All entries in the table below, the mean nearest-neighbour distance and surface energy of 11 films with (001) faces, are results of calculations with MEAM performed in LAMMPS 22 Jul 2025.

\begin{tabular}{lrrrr}
\hline
crystal & crystal structure & film & mean nearest-neighbour distance (Å) & surface energy (J/m²) \\
\hline
AlN(001) & rock salt & 18.2 Å & 2.0443 & 1.576 \\
TiN(001) & rock salt & 10.4 Å & 2.0795 & 1.302 \\
NbC(001) & rock salt & 6.7 Å & 2.2182 & 2.506 \\
Al4Ni3(001) & C2/m & 4.6 Å & 2.3965 & 1.192 \\
Fe2Co(001) & Fmmm & 18.1 Å & 2.4437 & 2.405 \\
Fe(001) & bcc & 12.7 Å & 2.4740 & 2.508 \\
NiPd(001) & C2/m & 4.3 Å & 2.5556 & 1.768 \\
Rh(001) & fcc & 23.0 Å & 2.6868 & 2.906 \\
Pt(001) & fcc & 3.9 Å & 2.7037 & 2.255 \\
Ti(001) & fcc & 12.2 Å & 2.8442 & 2.482 \\
MgAl4(001) & C2/m & 18.7 Å & 2.8570 & 0.802 \\
\hline
\end{tabular}

In this set, no crystal exceeds Rh(001) in surface energy (2.906 J/m²), and none falls below MgAl4(001) (0.802 J/m²). The surface energy does not follow the mean nearest-neighbour distance in any recognisable way across this set.